Below are minimum optical phonon frequency and lattice parameter c for 9 crystals of the CdI2 type, as obtained from calculations with vdW-DF-C09 in SIESTA. The column for mean atomic mass is computed from the formula alone.

```
crystal  min. optical phonon at Γ (cm⁻¹)   c (Å)  mean atomic mass (u)
Cu2Ir                              89.78  6.2898                 106.4
GeSe2                             136.02  5.7263                  76.9
SiTe2                              83.21  6.6418                  94.4
NbTe2                             113.54  6.7501                 116.0
Cu2Rh                              96.48  6.2734                  76.7
VTe2                              106.11  6.4854                 102.0
SnSe2                             128.89  5.8398                  92.2
TaS2                              221.59  5.7598                  81.7
TiSe2                             142.42  5.9051                  68.6
```

Lattice parameter c and minimum optical phonon frequency tend to move in opposite directions here. Crystals with a larger lattice parameter c mostly show a lower minimum optical phonon frequency. NbTe2 and Cu2Ir do not follow this tendency. NbTe2 has the larger lattice parameter c (6.7501 Å against 6.2898 Å), but its minimum optical phonon frequency is higher (113.54 cm⁻¹ against 89.78 cm⁻¹).